# A survey of density, Fermi velocity and formation energy in crystals that contain cobalt

The table below lists the density, Fermi velocity and formation energy of 10 crystals that contain cobalt, all calculated with LDA in GPAW 26.7.0.

| crystal | density (g/cm³) | mean Fermi velocity (×10⁵ m/s) | formation energy (eV/atom) |
|---|---|---|---|
| TiCo2Bi (Heusler) | 11.3 | 1.612 | -0.04 |
| CoRh (Cmmm) | 11.0 | 2.807 | 0.31 |
| Co2NiRh (Pmm2) | 10.5 | 2.693 | 0.05 |
| MnCoNi2 (C2/m) | 9.7 | 2.165 | 0.04 |
| FeCoNi2 (C2/m) | 9.4 | 2.732 | 0.01 |
| BeGaCo2 (Heusler) | 8.2 | 4.058 | -0.35 |
| NbAlCo2 (P4/mmm) | 8.1 | 4.046 | -0.43 |
| CoN (zinc blende) | 6.7 | 5.127 | -0.21 |
| LiCo2Si (Heusler) | 6.6 | 3.711 | -0.50 |
| TiCoSi (half-Heusler) | 5.5 | 1.487 | -0.68 |

The formation energy spans a range from -0.68 eV/atom for TiCoSi to 0.31 eV/atom for CoRh. On the whole, the density is higher in crystals whose formation energy is higher, although not in every case. Compare Co2NiRh with TiCo2Bi. Although Co2NiRh has the higher formation energy (0.05 eV/atom versus -0.04 eV/atom), its density of 10.5 g/cm³ is lower than that of TiCo2Bi, which is 11.3 g/cm³. A useful split is between the 3 crystals that contain nickel and the others. The mean formation energy is 0.03 eV/atom for the former and -0.27 eV/atom for the latter.